### Summary of band gaps across crystals of space group Cm

Entries: 15 crystals of space group Cm. Columns: band gaps, as calculated with LDA in GPAW. Geometries come from an earlier relaxation with r2SCAN+D3(BJ). Unlike the other columns, the mean atomic mass needs no calculation: the formula fixes it.

```
crystal	mean atomic mass (u)	band gap (eV)
NbW3S8	75.1	0.000
ReMoSe4	99.7	0.000
NbAsS4	49.3	0.000
Hf2TeSeS2	104.6	0.000
Zr2Se3S	75.2	0.265
Bi3SbTeSe3S2	117.7	0.334
ZrHf2Se4S2	92.0	0.490
Sn6Se11S	89.6	0.536
Sn3Se4S2	81.8	0.597
WMoTeS3	83.9	0.649
W2TeSe2S	114.2	0.793
Ga4TeSeS2	68.7	0.857
W2SeS3	90.5	0.917
W3Se5S	108.7	0.931
In2SeS	85.2	1.010
```

Mean band gap: 0.561 eV for the 12 crystals that contain selenium, 0.216 eV for the rest. Across these entries the band gap and the mean atomic mass vary without a clear pattern between them. Band gaps from LDA are usually smaller than measured ones.